Lattice parameter a and minimum direct gap of crystals of space group I-42d: calculated values

I ran rSCAN calculations in VASP 6.6.1 for 6 crystals of space group I-42d, and the table gives their lattice parameter a and minimum direct gap. Unlike the other columns, the mean atomic mass follows from the formula alone and needs no calculation.

```json
[
  {"crystal": "SiO2", "mean atomic mass (u)": 20.03, "a (Å)": 4.9429, "minimum direct gap (eV)": 6.55},
  {"crystal": "MgSiP2", "mean atomic mass (u)": 28.58, "a (Å)": 5.7098, "minimum direct gap (eV)": 1.61},
  {"crystal": "InAgSe2", "mean atomic mass (u)": 95.16, "a (Å)": 6.1433, "minimum direct gap (eV)": 0.35},
  {"crystal": "LiGaTe2", "mean atomic mass (u)": 82.97, "a (Å)": 6.3613, "minimum direct gap (eV)": 2.13},
  {"crystal": "LiAlTe2", "mean atomic mass (u)": 72.28, "a (Å)": 6.3877, "minimum direct gap (eV)": 2.72},
  {"crystal": "LiInTe2", "mean atomic mass (u)": 94.24, "a (Å)": 6.4944, "minimum direct gap (eV)": 1.87}
]
```

At the top of the minimum direct gap range is SiO2 with 6.55 eV, and at the bottom is InAgSe2 with 0.35 eV. Crystals with a larger minimum direct gap mostly have a lower mean atomic mass. An exception to this is LiGaTe2. Its minimum direct gap (2.13 eV) is larger than that of MgSiP2 (1.61 eV), yet its mean atomic mass (82.97 u) is higher than the 28.58 u of MgSiP2. Along LiAlTe2 2.72 eV, LiGaTe2 2.13 eV, LiInTe2 1.87 eV, where one element moves down its group, the minimum direct gap falls step by step.